I calculated the mean nearest-neighbour distance, elastic constant C11 and longitudinal speed of sound for 18 crystals that contain tantalum with MACE-MPA-0, using MACE, and put the results in the table below.

| crystal | mean nearest-neighbour distance (Å) | C11 (GPa) | longitudinal speed of sound (km/s) |
|---|---|---|---|
| Mg4Ta2Se9 (P-3c1) | 2.60 | 79.6 | 3.599 |
| HfTaNbRu3 (P4mm) | 2.74 | 266.4 | 4.322 |
| Ta2CuW (P4/mmm) | 2.76 | 329.2 | 4.526 |
| TiTaCo2 (P4/mmm) | 2.62 | 242.1 | 4.549 |
| Ta5Mo3 (P4/mmm) | 2.78 | 417.1 | 4.906 |
| YTaMo4 (F-43m) | 2.84 | 228.5 | 4.908 |
| TaRhWMo (F-43m) | 2.74 | 328.4 | 4.981 |
| ZrTaPb2O6 (P4/mmm) | 2.22 | 222.2 | 5.011 |
| LuTaO4 (I-4m2) | 2.02 | 327.1 | 5.401 |
| TaNbCo4 (R-3m) | 2.52 | 343.7 | 5.547 |
| TaCo6W (Fm-3m) | 2.56 | 366.0 | 5.709 |
| Ta2NbCo9 (R3m) | 2.50 | 401.4 | 5.769 |
| TaSiN2 (P3m1) | 1.85 | 406.2 | 6.198 |
| Ta2VN3 (P-62m) | 1.99 | 434.4 | 6.286 |
| TaCr3Si4 (R3) | 2.39 | 279.6 | 6.588 |
| YTaN2 (P6_3/mmc) | 2.26 | 496.1 | 6.769 |
| Ta3NbC4 (Pm-3m) | 2.24 | 733.4 | 7.187 |
| TiTa3C4 (Pm-3m) | 2.22 | 715.2 | 7.295 |

Crystals with a higher longitudinal speed of sound mostly have a higher elastic constant C11 as well, though not in every case. A case that breaks the pattern is TaCr3Si4. Its longitudinal speed of sound is higher than that of Ta5Mo3 (6.588 km/s vs. 4.906 km/s), and still its elastic constant C11 is lower, 279.6 GPa against 417.1 GPa for Ta5Mo3.

Bear in mind that some of these crystals exist only on paper, and calculations like these don't show which ones can be made.